**Mean nearest-neighbour distance, formation energy and density in crystals of 5 elements**

Here are 17 crystals of 5 elements, each with its mean nearest-neighbour distance, formation energy and density as calculated by PBEsol. The calculations were run in GPAW.

```
crystal                 mean nearest-neighbour distance (Å)  formation energy (eV/atom)  density (g/cm³)
Rb2SnPbIBr5 (Pmmm)                                     3.12                     -1.2755            4.199
CsRbPdBr5F (Imm2)                                      2.62                     -1.2991            4.482
LiZnPTe3Se (P1)                                        2.42                     -0.2591            4.738
NaSc2AgTe2Se2 (P4/mmm)                                 2.82                     -0.9803            5.699
Cd2Cu3AgSn2Se8 (C2)                                    2.46                     -0.3253            5.832
CdCu2SnTeSe3 (Aem2)                                    2.47                     -0.2897            5.926
BaSrZrSnO6 (F-43m)                                     2.23                     -2.8542            6.308
Zr3HfSi4Se2S2 (I4mm)                                   2.62                     -1.2312            6.316
Si2SnPbAs2P2 (Cm)                                      2.59                      0.0031            6.331
Zn2CdGeSn2O8 (C2/m)                                    2.06                     -1.3780            6.352
BaSrHfTiO6 (I-4)                                       2.13                     -3.2932            6.913
ZrHf3Si4Se2S2 (I4mm)                                   2.62                     -1.1820            7.782
SiGeSnPb2C3 (P1)                                       2.10                      0.8351            7.790
SrZrHfPbO6 (F-43m)                                     2.23                     -2.9342            7.816
ZrHfCo4SiGe3 (Amm2)                                    2.37                     -0.6029            8.967
InNi6SnBiSb (Pmm2)                                     2.49                     -0.1019            9.818
HfTa2W2MoC6 (Pm)                                       2.17                     -0.3372           13.830
```

The formation energy ranges from -3.2932 eV/atom for BaSrHfTiO6 up to 0.8351 eV/atom for SiGeSnPb2C3. The density does not appear to follow the formation energy in any clear way for this set of crystals. The 3 crystals that contain strontium have a mean formation energy of -3.0272 eV/atom, while the rest average -0.6017 eV/atom.